**Volume per atom, Poisson's ratio and bulk modulus of crystals that contain chromium**

The table lists the volume per atom, Poisson's ratio and bulk modulus of 15 crystals that contain chromium. We calculate all values with SevenNet-0 in SevenNet 0.13.0.

```
crystal	structure	volume per atom (Å³)	Poisson's ratio	bulk modulus (GPa)
CrFeCoGe	F-43m	11.65	0.4744	204
CrB2	P6/mmm	7.67	0.4320	294
CrPt2W5	P-4m2	15.61	0.4108	309
Hf2Nb2CrN5	R3m	10.93	0.4095	249
Nb4Cr4CN3	Amm2	11.36	0.3915	275
Ta3NbCr2C6	P3	11.35	0.3897	219
CrW3C2N2	Fmm2	10.10	0.3851	314
ZnCrFeHg	P4mm	14.73	0.3774	118
CrCo10W	Cm	11.17	0.3465	172
Ti2CrN3	Immm	9.31	0.3388	235
Ti3CrN4	C2/m	9.38	0.3098	236
TiV2CrO8	C2/m	12.45	0.3046	81
Na2CrCoO4	P-3m1	10.70	0.3034	84
MnCr2As3	P-3m1	16.09	0.2874	67
TiCrC	P3m1	11.51	0.2336	126
```

As a rule, the table shows a higher bulk modulus for crystals whose Poisson's ratio is higher. Compared with CrW3C2N2, CrFeCoGe goes against the trend. It has a higher Poisson's ratio, 0.4744 instead of 0.3851, and still its bulk modulus of 204 GPa is lower than the 314 GPa of CrW3C2N2. CrFeCoGe has the highest Poisson's ratio in the table (0.4744), and TiCrC has the lowest Poisson's ratio (0.2336). With a Poisson's ratio of 0.3098 for Ti3CrN4 and 0.3046 for TiV2CrO8, the two crystals are almost equal in this respect, yet the bulk modulus is 236 GPa for Ti3CrN4 and 81 GPa for TiV2CrO8. These calculations cannot tell whether every crystal here can actually be made. Some exist only on paper.